Crystals that contain zinc: calculated formation energy, density and mean nearest-neighbour distance

We calculated the formation energy, density and mean nearest-neighbour distance of 11 crystals that contain zinc at the PET-OMat-S level with UPET. The values are listed in the table below. The mean atomic mass listed in the table is not a calculated quantity but follows directly from the chemical formula.

<table>
<tr><th>crystal</th><th>formation energy (eV/atom)</th><th>density (g/cm³)</th><th>mean nearest-neighbour distance (Å)</th><th>mean atomic mass (u)</th></tr>
<tr><td>La2Zn3Ni2Pd2Ge3 (P-3m1)</td><td>-0.52</td><td>7.910</td><td>2.70</td><td>85.17</td></tr>
<tr><td>Zn6Se5S (Cm)</td><td>-0.73</td><td>4.924</td><td>2.43</td><td>68.27</td></tr>
<tr><td>ZnCr2Te4 (spinel)</td><td>-0.30</td><td>6.038</td><td>2.70</td><td>97.11</td></tr>
<tr><td>Hf2Zn (I4/mmm)</td><td>-0.18</td><td>11.841</td><td>2.91</td><td>140.79</td></tr>
<tr><td>ZnCd3Se4 (Pc)</td><td>-0.64</td><td>5.284</td><td>2.59</td><td>89.81</td></tr>
<tr><td>Mg2ZnS3 (P-3m1)</td><td>-1.11</td><td>3.328</td><td>2.59</td><td>35.03</td></tr>
<tr><td>Zn4Ni3Ag (Cmmm)</td><td>-0.18</td><td>8.696</td><td>2.55</td><td>68.18</td></tr>
<tr><td>ZnFe2S4 (spinel)</td><td>-0.46</td><td>4.492</td><td>2.29</td><td>43.62</td></tr>
<tr><td>Zn3P2 (Ia-3)</td><td>-0.18</td><td>4.553</td><td>2.38</td><td>51.62</td></tr>
<tr><td>Mg3Zn2CdTe6 (P31m)</td><td>-0.67</td><td>4.519</td><td>2.74</td><td>90.14</td></tr>
<tr><td>CaHfZnIr (F-43m)</td><td>-0.33</td><td>10.357</td><td>2.92</td><td>119.04</td></tr>
</table>

The density ranges from 3.328 g/cm³ for Mg2ZnS3 to 11.841 g/cm³ for Hf2Zn. As a rule, though not in every case, the density is higher for crystals whose mean atomic mass is higher. Mg3Zn2CdTe6 and Zn4Ni3Ag provide a counterexample. The mean atomic mass of Mg3Zn2CdTe6 is higher (90.14 u against 68.18 u), but the density of Mg3Zn2CdTe6 is lower (4.519 g/cm³ against 8.696 g/cm³). Mg3Zn2CdTe6 has heavier atoms than Zn4Ni3Ag but is nonetheless less dense. The explanation lies in the volume per atom, 33.1 Å³ against 13.0 Å³, as density is obtained by dividing the mean atomic mass by this volume. With a mean atomic mass of 68.27 u for Zn6Se5S and 68.18 u for Zn4Ni3Ag, the two crystals are almost equal in this respect, but the density is 4.924 g/cm³ for Zn6Se5S and 8.696 g/cm³ for Zn4Ni3Ag. A mean density of 4.248 g/cm³ is found for the 3 crystals that contain sulfur, and a mean of 7.400 g/cm³ for all others.